Crystals with the cubic perovskite structure that contain oxygen: band gap and effective electron mass

For 7 crystals with the cubic perovskite structure that contain oxygen I ran LDA calculations in FLEUR. The table gives the resulting band gap and effective electron mass. Structural relaxation was done separately, with PBEsol. Unlike the other columns, the mean atomic mass needs no calculation. The formula gives it.

```
crystal  band gap (eV)  electron mass (mₑ)  mean atomic mass (u)
TaAgO3            1.52               0.321                  67.4
SrHfO3            3.64               0.459                  62.8
BaZrO3            3.14               0.485                  55.3
KTaO3             2.07               0.383                  53.6
SrZrO3            3.26               0.482                  45.4
SrTiO3            1.79               0.533                  36.7
CaTiO3            1.82               0.525                  27.2
```

The band gap is largest for SrHfO3, with 3.64 eV, and smallest for TaAgO3, with 1.52 eV. The mean atomic mass and the band gap show no clear connection here. Averaged over the 3 crystals that contain strontium, the band gap is 2.90 eV. For the others it is 2.14 eV.

Measured band gaps are usually larger than those from LDA.